**Table: work function, surface energy, density of states near the Fermi level and mean nearest-neighbour distance for films with (11-20) faces**

Below are 8 films with (11-20) faces with their work function, surface energy, density of states near the Fermi level and mean nearest-neighbour distance, each calculated in GPAW 26.7.0 using PBEsol.

| crystal | crystal structure | film | work function (eV) | surface energy (J/m²) | DOS within 0.2 eV of the Fermi level (states/eV per atom) | mean nearest-neighbour distance (Å) |
|---|---|---|---|---|---|---|
| Ti(11-20) | P6/mmm | 11.3 Å | 4.50 | 2.25 | 1.424 | 2.63 |
| CoCu2(11-20) | CdI2 type | 6.2 Å | 4.55 | 2.19 | 0.873 | 2.40 |
| Al3CoCu(11-20) | P3m1 | 4.0 Å | 4.56 | 1.77 | 0.794 | 2.40 |
| WMoC(11-20) | P3m1 | 7.6 Å | 4.21 | 3.52 | 0.725 | 2.06 |
| BaZrPI(11-20) | R3m | 8.1 Å | 2.28 | 0.58 | 0.675 | 2.76 |
| ZnAl4Pd(11-20) | R-3m | 4.2 Å | 4.48 | 1.25 | 0.489 | 2.52 |
| In3Pd2(11-20) | P-3m1 | 9.1 Å | 4.45 | 1.00 | 0.403 | 2.71 |
| NbS(11-20) | WC type | 4.9 Å | 3.97 | 1.30 | 0.212 | 2.47 |

Sorting by mean nearest-neighbour distance roughly reverses the order by surface energy: the larger the mean nearest-neighbour distance, the lower the surface energy, on the whole. Compare Ti(11-20) with Al3CoCu(11-20): the mean nearest-neighbour distance of Ti(11-20) is larger at 2.63 Å (against 2.40 Å), but its surface energy of 2.25 J/m² is higher than the 1.77 J/m² of Al3CoCu(11-20).